The table gives distance to the site's neighbours and change in volume per atom for 15 point defects in crystals that contain carbon, calculated with r2SCAN in VASP.

| crystal | crystal structure | defect | mean distance to neighbours (Å) | change in volume (%) |
|---|---|---|---|---|
| TiMoC | I-4m2 | 10% N | 2.0746 | -0.5 |
| Nb4V2C3 | C2/m | 25% W | 2.1223 | 0.7 |
| Hf4CN | Cmmm | Ta-doped, cell of 24 atoms | 2.1990 | -1.0 |
| SiC | zinc blende | B-doped, cell of 54 atoms | 1.9360 | 0.9 |
| K2CaC2O6 | R-3m | 12.5% Al | 1.6769 | 3.3 |
| GeC | zinc blende | 25% P | 2.3168 | 16.2 |
| Zr3HfCN3 | P3m1 | F-doped, cell of 32 atoms | 2.4172 | 0.2 |
| YNiC2 | Amm2 | Pd-doped, cell of 32 atoms | 2.0763 | 1.7 |
| Sr2SiCN4 | C2/m | Ga-doped, cell of 32 atoms | 1.7295 | 1.0 |
| LuB2C2 | P4/mbm | 25% N | 1.5317 | -1.2 |
| YNi2B2C | I4/mmm | 25% Cu | 2.1684 | 1.8 |
| Si4GeC5 | Imm2 | 25% B | 1.7366 | -6.5 |
| TaVC2 | P4/mmm | 12.5% W | 2.1953 | 0.8 |
| Ge3C2S2 | P3 | As-doped, cell of 28 atoms | 2.3771 | -0.1 |
| Ti3NbC2 | Imm2 | 16.7% Ta | 2.1443 | 0.1 |

There is no clear relation between the distance to the site's neighbours and the change in volume per atom in this table. Of the crystals listed, F-doped Zr3HfCN3 has the largest distance to the site's neighbours (2.4172 Å). The smallest belongs to LuB2C2 with 25% N (1.5317 Å).